The effective electron masses of crystals that contain aluminium

For 13 crystals that contain aluminium, we calculated the effective electron masses with LDA, using SIESTA. The results are collected in the table below. All structures were taken from an earlier relaxation with PBE. The mean atomic mass in the table is not a calculated quantity. It follows directly from the chemical formula.

| crystal | structure | mean atomic mass (u) | electron mass (mₑ) |
|---|---|---|---|
| Li2AlGaO4 | C2/m | 21.8 | 0.460 |
| MgZnAl4O8 | F-43m | 23.3 | 0.359 |
| YAl4N5 | Immm | 26.7 | 0.441 |
| Al2GaN3 | P3m1 | 27.6 | 0.265 |
| SrTiAl2O6 | P4/mmm | 28.5 | 0.867 |
| YSc2Al3N6 | Cm | 28.7 | 0.514 |
| AlGaO3 | Cm | 28.9 | 0.306 |
| Al3InO6 | R-3 | 29.2 | 0.349 |
| AlGa3O6 | Cm | 33.2 | 0.259 |
| AlGa4InN6 | Cm | 42.1 | 0.167 |
| AlGaIn2O6 | R3 | 42.2 | 0.212 |
| Al2GaInAs2P2 | R3m | 56.3 | 0.090 |
| ZnAl2Se4 | I-42m | 62.2 | 0.155 |

The effective electron mass is largest for SrTiAl2O6 (0.867 mₑ) and smallest for Al2GaInAs2P2 (0.090 mₑ). The mean atomic mass and the effective electron mass largely run against each other here: a higher mean atomic mass usually comes with a smaller effective electron mass.

SrTiAl2O6 and MgZnAl4O8 run against this pattern. SrTiAl2O6 has the higher mean atomic mass (28.5 u vs. 23.3 u), and still its effective electron mass, 0.867 mₑ, is larger than the 0.359 mₑ found for MgZnAl4O8. Another case runs against the tendency as well. Although the mean atomic mass of YSc2Al3N6 (28.7 u) is higher than that of YAl4N5 (26.7 u), the effective electron mass of YSc2Al3N6 is larger than that of YAl4N5, with 0.514 mₑ against 0.441 mₑ. Averaged over the 4 crystals that contain indium, the effective electron mass is 0.204 mₑ. For the remaining crystals it is 0.403 mₑ. SrTiAl2O6 and YSc2Al3N6 have almost the same mean atomic mass (28.5 u and 28.7 u) but a clearly different effective electron mass: 0.867 mₑ against 0.514 mₑ.